**Calculated longitudinal speed of sound and maximum zone-centre phonon frequency without LO shift of crystals that contain mercury**

Calculated values of longitudinal speed of sound and maximum zone-centre phonon frequency without LO shift for 14 crystals that contain mercury follow. Method: Stillinger-Weber, program: LAMMPS. A note on the mass column. No calculation is needed for it. It comes from the chemical formula alone.

| crystal | structure | longitudinal speed of sound (km/s) | mean atomic mass (u) | max. phonon at Γ, no LO shift (cm⁻¹) |
|---|---|---|---|---|
| CdHg4Te5 | Imm2 | 2.870 | 155 | 192 |
| Hg2TeSe | P3m1 | 2.878 | 152 | 206 |
| Zn2HgTe3 | P1 | 3.404 | 119 | 239 |
| HgZnTe2 | P-4m2 | 3.147 | 130 | 260 |
| Zn2CdHgTe4 | Cm | 3.382 | 119 | 266 |
| Zn2Hg3Te4Se | Imm2 | 3.127 | 132 | 269 |
| Zn2HgTe3 | Imm2 | 3.308 | 119 | 271 |
| Zn3Hg3Te4Se2 | P3m1 | 3.154 | 122 | 305 |
| Zn5HgTe4Se2 | P3m1 | 3.928 | 100 | 307 |
| Zn3HgSe4 | P3m1 | 3.932 | 89 | 329 |
| Hg4Se3S | P-4m2 | 3.174 | 134 | 336 |
| Hg3SeS2 | P3m1 | 3.410 | 124 | 344 |
| Hg5SeS4 | R3m | 3.492 | 121 | 346 |
| HgS | P6_3mc | 3.623 | 116 | 349 |

- A rough rule holds in this set. A higher longitudinal speed of sound tends to come with a lower mean atomic mass. Treat it as a tendency only.
- Not every pair follows the trend. For Hg3SeS2 the longitudinal speed of sound is 3.410 km/s and the mean atomic mass is 124 u. For Zn2HgTe3 (Imm2) they are 3.308 km/s and 119 u. So Hg3SeS2 has the higher longitudinal speed of sound, but its mean atomic mass is higher.
- We see the same kind of exception for Hg4Se3S and HgZnTe2. The longitudinal speed of sound is higher for Hg4Se3S (3.174 km/s) than for HgZnTe2 (3.147 km/s). The mean atomic mass does not follow. It is higher for Hg4Se3S (134 u) than for HgZnTe2 (130 u).
- For Zn3HgSe4 the longitudinal speed of sound is 3.932 km/s. No crystal in the table goes above that. For CdHg4Te5 it is 2.870 km/s, and none goes below.